Values of substitution energy, distance to the site's neighbours and change in volume per atom were computed with PBEsol in the unnamed plane-wave code for 17 potassium-doped crystals. They are listed below.

```json
[
  {"crystal": "MoP", "crystal structure": "WC type", "defect": "K-doped, cell of 36 atoms", "substitution energy (eV)": 5.41, "mean distance to neighbours (Å)": 2.5991, "change in volume (%)": 2.68},
  {"crystal": "BaSi2", "crystal structure": "P6/mmm", "defect": "K-doped, cell of 36 atoms", "substitution energy (eV)": 1.64, "mean distance to neighbours (Å)": 3.4599, "change in volume (%)": -0.30},
  {"crystal": "CsMn2P2", "crystal structure": "I4/mmm", "defect": "K-doped, cell of 25 atoms", "substitution energy (eV)": 0.20, "mean distance to neighbours (Å)": 3.7715, "change in volume (%)": -1.54},
  {"crystal": "Ba4Ti2PtO10", "crystal structure": "Cmce", "defect": "K-doped, cell of 34 atoms", "substitution energy (eV)": 3.62, "mean distance to neighbours (Å)": 2.8959, "change in volume (%)": 0.46},
  {"crystal": "SrMoO4", "crystal structure": "I4_1/a", "defect": "K-doped, cell of 48 atoms", "substitution energy (eV)": 5.43, "mean distance to neighbours (Å)": 2.6855, "change in volume (%)": 1.07},
  {"crystal": "BaAgBi", "crystal structure": "P6_3/mmc", "defect": "K-doped, cell of 24 atoms", "substitution energy (eV)": 1.58, "mean distance to neighbours (Å)": 3.6667, "change in volume (%)": 0.46},
  {"crystal": "BaSrTi2O6", "crystal structure": "Cm", "defect": "K-doped, cell of 40 atoms", "substitution energy (eV)": 4.30, "mean distance to neighbours (Å)": 2.8301, "change in volume (%)": -0.73},
  {"crystal": "SrPt3P", "crystal structure": "P4/nmm", "defect": "K-doped, cell of 30 atoms", "substitution energy (eV)": 2.34, "mean distance to neighbours (Å)": 3.2576, "change in volume (%)": -0.21},
  {"crystal": "Ba3Al3Ga2", "crystal structure": "P6_3/mmc", "defect": "K-doped, cell of 32 atoms", "substitution energy (eV)": 1.33, "mean distance to neighbours (Å)": 3.5224, "change in volume (%)": 0.00},
  {"crystal": "SrSc2O4", "crystal structure": "Cmcm", "defect": "K-doped, cell of 42 atoms", "substitution energy (eV)": 4.55, "mean distance to neighbours (Å)": 2.5989, "change in volume (%)": 0.37},
  {"crystal": "LiO", "crystal structure": "P6_3/mmc", "defect": "K-doped, cell of 32 atoms", "substitution energy (eV)": 3.74, "mean distance to neighbours (Å)": 2.2929, "change in volume (%)": 11.08},
  {"crystal": "Ba3AlAs3", "crystal structure": "Cmce", "defect": "K-doped, cell of 28 atoms", "substitution energy (eV)": 1.91, "mean distance to neighbours (Å)": 3.4446, "change in volume (%)": -0.23},
  {"crystal": "SrO2", "crystal structure": "Cmcm", "defect": "K-doped, cell of 36 atoms", "substitution energy (eV)": 3.66, "mean distance to neighbours (Å)": 2.6437, "change in volume (%)": 1.26},
  {"crystal": "Ca5P8", "crystal structure": "C2/m", "defect": "K-doped, cell of 26 atoms", "substitution energy (eV)": 2.76, "mean distance to neighbours (Å)": 3.1369, "change in volume (%)": 1.82},
  {"crystal": "SrRuO3", "crystal structure": "Imma", "defect": "K-doped, cell of 30 atoms", "substitution energy (eV)": 2.98, "mean distance to neighbours (Å)": 2.6512, "change in volume (%)": -0.41},
  {"crystal": "LaAlO3", "crystal structure": "R-3c", "defect": "K-doped, cell of 40 atoms", "substitution energy (eV)": 8.11, "mean distance to neighbours (Å)": 2.7523, "change in volume (%)": -0.16},
  {"crystal": "TiO2", "crystal structure": "I4_1/amd", "defect": "K-doped, cell of 30 atoms", "substitution energy (eV)": 11.55, "mean distance to neighbours (Å)": 2.5636, "change in volume (%)": 10.61}
]
```

A higher substitution energy usually goes together with a smaller distance to the site's neighbours in this table. One exception is K-doped LaAlO3. Its substitution energy is higher than that of K-doped LiO (8.11 eV against 3.74 eV), but its distance to the site's neighbours, 2.7523 Å, is larger than that of K-doped LiO, 2.2929 Å. K-doped BaSrTi2O6 and K-doped SrRuO3 also deviate from the trend: K-doped BaSrTi2O6 has the higher substitution energy (4.30 eV against 2.98 eV), but its distance to the site's neighbours is larger (2.8301 Å against 2.6512 Å). Averaged over the 3 crystals that contain titanium, the substitution energy is 6.49 eV, compared with 3.26 eV for the remaining crystals. The highest substitution energy in the table is that of K-doped TiO2, 11.55 eV, and the lowest is that of K-doped CsMn2P2, 0.20 eV. The energies listed are for neutral defects, where atoms are exchanged with the pure elements.